## Computed heat capacity at 300 K, longitudinal speed of sound, volume per atom and density for a set of crystals that contain cadmium

Using UPET 0.3.1 at the PET-OMAD-S level, the heat capacity at 300 K, longitudinal speed of sound, volume per atom and density were computed for 13 crystals that contain cadmium, and the table below reports them.

| crystal | structure | isobaric heat capacity at 300 K (J/(K·mol of atoms)) | longitudinal speed of sound (km/s) | volume per atom (Å³) | density (g/cm³) |
|---|---|---|---|---|---|
| MgCdTe2 | P-4m2 | 24.03 | 3.30 | 33.775 | 4.8 |
| Cd4Se3S | P-4m2 | 23.90 | 3.66 | 27.251 | 5.5 |
| ZnCdSe2 | Cm | 24.00 | 3.84 | 25.146 | 5.5 |
| Y2CdHg | P4/mmm | 25.11 | 3.45 | 24.812 | 8.2 |
| Zn2CdSe3 | I-4m2 | 23.96 | 3.99 | 24.179 | 5.5 |
| Ga2CdS4 | I-4 | 22.58 | 4.15 | 22.199 | 4.1 |
| HfCd | P4/nmm | 25.17 | 3.48 | 20.665 | 11.7 |
| Li2ZnCdAs2 | P-4m2 | 23.61 | 4.43 | 18.524 | 5.1 |
| CdPtF6 | R-3 | 20.94 | 2.75 | 13.969 | 6.3 |
| CaCd3F8 | Pm-3m | 23.11 | 5.07 | 13.115 | 5.6 |
| TiCd2SnO6 | R3 | 20.29 | 5.61 | 12.398 | 6.5 |
| MgCdGe2O6 | R3 | 18.89 | 6.62 | 10.542 | 6.0 |
| ZnCdC2O6 | R-3 | 16.28 | 5.98 | 10.331 | 4.8 |

As a broad tendency, the crystals with a larger volume per atom are also the ones with a higher heat capacity at 300 K, though not in every case. The tendency does not hold for Cd4Se3S and HfCd. Here the crystal with the larger volume per atom is Cd4Se3S (27.251 Å³ against 20.665 Å³), but the heat capacity at 300 K of Cd4Se3S (23.90 J/(K·mol of atoms)) is lower than that of HfCd (25.17 J/(K·mol of atoms)). Of the crystals in the table, HfCd has the highest heat capacity at 300 K, at 25.17 J/(K·mol of atoms), and ZnCdC2O6 the lowest heat capacity at 300 K, at 16.28 J/(K·mol of atoms). A mean heat capacity at 300 K of 18.49 J/(K·mol of atoms) is found for the 3 crystals that contain oxygen, and one of 23.64 J/(K·mol of atoms) for the remaining crystals.